**Point defects in crystals that contain cadmium: substitution energy and distance to the site's neighbours**

The data set contains 11 point defects in crystals that contain cadmium. For each, the substitution energy and distance to the site's neighbours were calculated with PBE, using Quantum ESPRESSO 7.5.

| crystal | crystal structure | defect | substitution energy (eV) | mean distance to neighbours (Å) |
|---|---|---|---|---|
| CdSiO3 | R32 | Li-doped, cell of 40 atoms | -1.6 | 1.9004 |
| Cd2SnO4 | Imma | F-doped, cell of 28 atoms | -1.0 | 2.3760 |
| CdPtF6 | R-3 | Ga-doped, cell of 32 atoms | -0.4 | 1.9822 |
| CdAl2O4 | spinel | Ga-doped, cell of 56 atoms | -0.4 | 1.9190 |
| Cd | hcp | Mg-doped, +2% biaxial strain in the (0001) plane, cell of 36 atoms | -0.3 | 3.1096 |
| Cd2SeS | P3m1 | Cl-doped, cell of 36 atoms | 0.3 | 2.8760 |
| MgZn4CdO6 | P3m1 | In-doped, cell of 36 atoms | 0.3 | 2.1080 |
| ZnCdHgS3 | P3m1 | In-doped, +2% biaxial strain in the (0001) plane, cell of 24 atoms | 0.6 | 2.5942 |
| MgCd2S3 | P6_3mc | In-doped, cell of 36 atoms | 1.0 | 2.6511 |
| BaCd2TeC | P3m1 | Sb-doped, cell of 30 atoms | 1.3 | 3.1998 |
| MgZnCd2Te4 | I-4 | Cu-doped, cell of 32 atoms | 1.4 | 2.6529 |

Sb-doped BaCd2TeC shows the largest distance to the site's neighbours in the set, 3.1998 Å, while Li-doped CdSiO3 shows the smallest, 1.9004 Å. Across the table, the substitution energy mostly rises with the distance to the site's neighbours, though not in every case. One case that departs from this is Mg-doped Cd, whose distance to the site's neighbours of 3.1096 Å exceeds the 2.5942 Å of In-doped ZnCdHgS3, while its substitution energy of -0.3 eV is lower than the 0.6 eV of In-doped ZnCdHgS3. The mean distance to the site's neighbours is 2.0758 Å for the 4 crystals that contain oxygen and 2.7237 Å for the rest of the table. All defects in this set are neutral. Their energies refer to exchange of atoms with the pure elements.